### Table of band gap and effective electron mass, crystals of three elements

Calculations with SCAN in VASP gave band gap and effective electron mass for 8 crystals of three elements. The results are listed below. Before these calculations, the structures had been relaxed with LDA. The mean atomic mass follows directly from the formula. It was not calculated.

| crystal | band gap (eV) | electron mass (mₑ) | mean atomic mass (u) |
|---|---|---|---|
| GaInS3 (R3c) | 1.0 | 0.115 | 56.14 |
| Al3BAs4 (R3m) | 0.7 | 0.133 | 48.93 |
| GeSn5N8 (Pm) | 0.7 | 0.141 | 55.59 |
| Zr3TiSe8 (Pmm2) | 0.5 | 0.159 | 79.44 |
| SrHfO3 (P4/mbm) | 4.3 | 0.492 | 62.82 |
| HfGeO4 (P2_1/m) | 4.3 | 0.498 | 52.52 |
| Si2CO6 (C222) | 6.5 | 0.538 | 18.24 |
| Hf3SnO8 (P3m1) | 4.5 | 1.003 | 65.18 |

The band gap is largest for Si2CO6 (6.5 eV) and smallest for Zr3TiSe8 (0.5 eV). Crystals with a larger effective electron mass mostly have a larger band gap as well. Zr3TiSe8 and GaInS3 break the trend. The effective electron mass is larger for Zr3TiSe8 (0.159 mₑ) than for GaInS3 (0.115 mₑ). The band gap is smaller for Zr3TiSe8 (0.5 eV) than for GaInS3 (1.0 eV). 4 crystals contain oxygen. Their mean band gap is 4.9 eV. For the others it is 0.7 eV.